### Table of density and mean nearest-neighbour distance for crystals that contain gold

Using GPAW 26.7.0 with PBE, I obtained density and mean nearest-neighbour distance for 10 crystals that contain gold. These are listed in the table. I did not calculate the mean atomic mass. It is taken from the formula of each crystal. Some of these crystals exist only on paper, and calculations like these do not show whether they can all be made.

```
crystal,structure,density (g/cm³),mean nearest-neighbour distance (Å),mean atomic mass (u)
Rb4Au7Sn2,R-3m,7.8,2.9750,151
Cd2Au,antifluorite,9.8,2.8491,141
BeAu2,I4/mmm,15.1,2.5355,134
LaAlAu3Si,P2/m,10.8,2.7901,131
Cs2Au2I3Br3,Fmm2,5.2,2.8901,128
AuPdSn8,C222,8.2,2.8384,125
Nb6AuPt,Pm-3,11.2,2.6460,119
Cu3AuSn4,P-3m1,8.8,2.6545,108
Cs2InAuBr6,Fm-3m,5.0,3.0177,106
Ni3AuSn2,P-3m1,11.0,2.6234,102
```

Crystals with a higher density mostly have a smaller mean nearest-neighbour distance. Rb4Au7Sn2 and Cs2Au2I3Br3 are an exception. Rb4Au7Sn2 has the higher density (7.8 g/cm³ against 5.2 g/cm³). Yet its mean nearest-neighbour distance is larger, at 2.9750 Å against 2.8901 Å.